## Table of formation energy, density and volume per atom for crystals that contain lithium

Listed below are 13 crystals that contain lithium with their formation energy, density and volume per atom, calculated in MACE 0.3.16 at the MACE-MPA-0 level. Unlike the other columns, the mean atomic mass comes directly from the formula.

| crystal | structure | formation energy (eV/atom) | mean atomic mass (u) | density (g/cm³) | volume per atom (Å³) |
|---|---|---|---|---|---|
| CaLiHfNbO6 | F-43m | −2.952 | 41.44 | 5.2 | 13.27 |
| NaLiAl2O4 | C222_1 | −2.777 | 18.49 | 2.5 | 12.05 |
| Sr3LiSbO6 | R-3c | −2.544 | 44.32 | 5.1 | 14.57 |
| Li2NbAsO6 | R3 | −2.119 | 27.77 | 4.3 | 10.85 |
| KLi2AuO2 | Ama2 | −1.187 | 46.99 | 5.0 | 15.60 |
| LiGaSe2 | Ibam | −0.859 | 58.65 | 3.8 | 25.68 |
| NaLiFe2P2 | P4mm | −0.566 | 33.93 | 3.7 | 15.14 |
| LiInTe2 | Fd-3m | −0.546 | 94.24 | 5.7 | 27.54 |
| Li4Au2SiSn | R3m | −0.488 | 71.06 | 7.5 | 15.83 |
| Li8Ag4Bi3Sb | P-43m | −0.388 | 77.23 | 6.6 | 19.42 |
| Li4AlAgPd2 | R-3m | −0.363 | 46.93 | 5.5 | 14.20 |
| LiZnGa2 | P2/m | −0.160 | 52.94 | 5.5 | 16.00 |
| LiGaC | P6_3/mmc | 0.235 | 29.56 | 3.8 | 12.88 |

LiInTe2 shows the largest volume per atom in the table, 27.54 Å³. The smallest volume per atom, 10.85 Å³, belongs to Li2NbAsO6. As a tendency, the crystals with the higher mean atomic masses also have the larger volumes per atom. Li4AlAgPd2 and NaLiFe2P2 depart from this tendency. The mean atomic mass of Li4AlAgPd2 is higher (46.93 u against 33.93 u), but its volume per atom is smaller (14.20 Å³ against 15.14 Å³).